This page lists the Debye temperature and lattice parameter a of 9 crystals of the CsCl type. I calculated all values with PW91 in VASP 6.6.1.

| crystal | elastic Debye temperature (K) | a (Å) |
|---|---|---|
| TaNb | 246 | 3.3230 |
| HfRu | 342 | 3.2455 |
| GaRu | 409 | 3.0322 |
| FeRu | 429 | 2.9539 |
| TiRu | 482 | 3.0815 |
| AlNi | 503 | 2.8918 |
| AlRu | 509 | 3.0065 |
| AlFe | 603 | 2.8732 |
| AlCo | 612 | 2.8508 |

Sorting by lattice parameter a puts the crystals roughly, but not exactly, in order of falling Debye temperature. TiRu does not fit the trend. Compared with GaRu, its lattice parameter a is larger (3.0815 Å against 3.0322 Å), while its Debye temperature is higher (482 K against 409 K). For the crystals that contain aluminium, 4 in all, the Debye temperature averages 557 K. For the remaining ones it averages 382 K.